**Crystals of space group I-42d that contain arsenic: lattice parameter c, elastic constant C11, elastic constant C12 and elastic constant C13**

For 10 crystals of space group I-42d that contain arsenic, the lattice parameter c, elastic constant C11, elastic constant C12 and elastic constant C13 below were computed with PET-MAD-S 1.6 using UPET.

```
crystal    c (Å)  C11 (GPa)  C12 (GPa)  C13 (GPa)
CdPbAs2  12.3732         65       42.0         42
CdSnAs2  12.0045         72       45.5         45
ZnSnAs2  11.7639         86       42.1         44
SiSnAs2   8.4889         97       71.1         33
CdSiAs2  10.9619         99       48.0         50
ZnGeAs2  11.2167        100       46.6         48
SiPbAs2   8.5861        106       58.4         36
BeGeAs2  10.8994        119       45.3         45
BSi2As   10.0571        181       65.9         71
CuAsN2    8.4110        222      134.6        129
```

The lattice parameter c is largest for CdPbAs2, at 12.3732 Å, and smallest for CuAsN2, at 8.4110 Å. The elastic constant C12 mostly falls as the lattice parameter c rises: a larger lattice parameter c tends to come with a lower elastic constant C12.

The trend fails for ZnGeAs2 against BeGeAs2. With the larger lattice parameter c (11.2167 Å against 10.8994 Å), ZnGeAs2 has the higher elastic constant C12 (46.6 GPa against 45.3 GPa). The 3 crystals that contain cadmium average 11.7799 Å in lattice parameter c, the others 9.9176 Å. SiSnAs2 and CuAsN2 almost match in lattice parameter c (8.4889 Å against 8.4110 Å). Their elastic constants C12, 71.1 GPa and 134.6 GPa, do not.